### Density, volume per atom and band gap of crystals that contain oxygen

This table holds calculated density, volume per atom and band gap for 11 crystals that contain oxygen. The method was PBEsol, run in SIESTA.

| crystal | structure | density (g/cm³) | volume per atom (Å³) | band gap (eV) |
|---|---|---|---|---|
| LiTaO3 | R-3 | 7.1 | 11.11 | 4.4 |
| GeSn3O8 | I-42m | 6.9 | 11.11 | 0.5 |
| Ca2VInO6 | P4/mmm | 4.6 | 12.38 | 0.0 |
| LaO2 | I4/mmm | 7.1 | 13.32 | 0.0 |
| SrSnO3 | I4/mcm | 6.3 | 13.46 | 1.6 |
| RbSbO3 | cubic perovskite | 6.2 | 13.69 | 0.0 |
| Ca3WO6 | R-3 | 4.8 | 13.81 | 3.3 |
| La2NiO4 | I4/mmm | 6.8 | 13.94 | 0.0 |
| NaBiO3 | R-3 | 6.3 | 14.87 | 1.0 |
| Ag2SnPbO4 | P-6m2 | 7.6 | 16.64 | 0.0 |
| K2HgO2 | I4/mmm | 5.0 | 20.65 | 2.1 |

There is no clear link between band gap and density in this table.